Computed density of states near the Fermi level and change in volume per atom for a set of point defects in crystals that contain tungsten

For 11 point defects in crystals that contain tungsten, the density of states near the Fermi level and change in volume per atom were calculated with rev-vdW-DF2 using VASP, and the results are collected in the table below.

```
crystal,crystal structure,defect,DOS within 0.4 eV of the Fermi level (states/eV per atom),change in volume (%)
NbWTe4,P-6m2,25% I,0.86,-0.44
TaWTe4,P-6m2,25% Sc,0.66,1.74
NbWSe3S,P3m1,16.7% As,0.61,-0.81
TaWTeSe3,P3m1,"Fe-doped, cell of 24 atoms",0.49,-1.02
Ti2WMoTe8,P3m1,"Cl-doped, cell of 36 atoms",0.46,-0.58
WMoTe3Se,Pm,8.33% Bi,0.40,-0.27
Nb2W2SeS7,P3m1,4.76% Sb,0.39,1.54
TaWSe4,P-6m2,"P-doped, cell of 24 atoms",0.38,-0.55
NbW3Se6S2,P3m1,"P-doped, cell of 36 atoms",0.34,-0.56
W3MoTe4Se4,Pm,12.5% Br,0.31,-0.92
W3MoTe8,Pm,12.5% Br,0.29,-0.56
```

The density of states near the Fermi level ranges from 0.29 states/eV per atom for W3MoTe8 with 12.5% Br to 0.86 states/eV per atom for NbWTe4 with 25% I. Within this set, knowing the density of states near the Fermi level of a crystal says little about its change in volume per atom. The 4 crystals that contain molybdenum have a mean density of states near the Fermi level of 0.36 states/eV per atom, compared with 0.53 states/eV per atom for the rest.